Crystals with the wurtzite structure, calculated formation energy and lattice parameter a

For 8 crystals with the wurtzite structure, formation energy and lattice parameter a were calculated with revTPSS, using VASP. The atomic mass column is taken from the chemical formula alone.

| crystal | mean atomic mass (u) | formation energy (eV/atom) | a (Å) |
|---|---|---|---|
| InSb | 118.29 | -0.0273 | 4.6191 |
| CuSe | 71.26 | 0.0194 | 3.7186 |
| SiGe | 50.36 | 0.0447 | 3.9184 |
| InN | 64.41 | 0.1139 | 3.5719 |
| GeSn | 95.67 | 0.0312 | 4.3294 |
| BAs | 42.87 | -0.0016 | 3.3665 |
| GaN | 41.87 | -0.4946 | 3.1967 |
| AlN | 20.49 | -1.4465 | 3.1170 |

The mean atomic mass and the lattice parameter a tend to rise together: a higher mean atomic mass mostly comes with a larger lattice parameter a. CuSe does not fit this trend. Its mean atomic mass is higher than that of SiGe (71.26 u against 50.36 u), yet its lattice parameter a is smaller (3.7186 Å against 3.9184 Å).